Results for crystals of space group Cc: band gap, mean nearest-neighbour distance and density

Every value in the table below is a calculated one: VASP was used with PBEsol to obtain the band gap, mean nearest-neighbour distance and density of 9 crystals of space group Cc.

```
crystal    band gap (eV)  mean nearest-neighbour distance (Å)  density (g/cm³)
SrCaInPd2            0.0                               2.8700             6.39
Ga3Sb2N              0.0                               2.1950             6.10
InCdAgSe3            0.0                               2.5874             5.72
Cd4GeS6              1.3                               2.3815             4.67
LiSbSeS              0.0                               2.6080             4.66
Al2Te3               1.2                               2.5974             4.64
AlB2N3               3.2                               1.5166             2.81
NaH3SeO5             3.7                               1.3859             2.65
MgSiS3               2.6                               2.1598             2.23
```

Crystals with a larger band gap tend to have a lower density, although the trend is not strict. Not every pair follows this pattern. Compare Cd4GeS6 and LiSbSeS: Cd4GeS6 has the larger band gap, 1.3 eV to 0.0 eV, and still its density, 4.67 g/cm³, is higher than the 4.66 g/cm³ of LiSbSeS.